Density and volume per atom for a set of crystals that contain carbon

Calculations with PBE in the unnamed plane-wave code were carried out for 11 crystals that contain carbon, and the resulting density and volume per atom are collected in the table. Unlike the other columns, the mean atomic mass is taken from the formula rather than from the calculations.

| crystal | structure | density (g/cm³) | volume per atom (Å³) | mean atomic mass (u) |
|---|---|---|---|---|
| CaC | P-3m1 | 1.9 | 23.3 | 26.0 |
| CaZnC2N2 | R-3m | 2.6 | 16.9 | 26.2 |
| WC | Fmmm | 10.0 | 16.3 | 97.9 |
| Be3CCl2 | P-3m1 | 1.9 | 15.9 | 18.3 |
| Zr2SiC | P4/mmm | 6.1 | 15.1 | 55.6 |
| Sn2C3 | P-3m1 | 6.3 | 14.3 | 54.7 |
| Mo2C3 | R-3m | 5.6 | 13.6 | 45.6 |
| Zr3TiC4 | P4/mmm | 6.2 | 12.4 | 46.2 |
| Ru3C2 | P-3m1 | 9.7 | 11.2 | 65.4 |
| GaC4 | Pm-3m | 4.6 | 8.4 | 23.6 |
| Be2C | Fm-3m | 2.5 | 6.8 | 10.0 |

When density is compared with volume per atom, no clear pattern is found for these crystals. The density follows from the mean atomic mass (in u) divided by the volume per atom (in Å³), multiplied by 1.6605 to convert to g/cm³.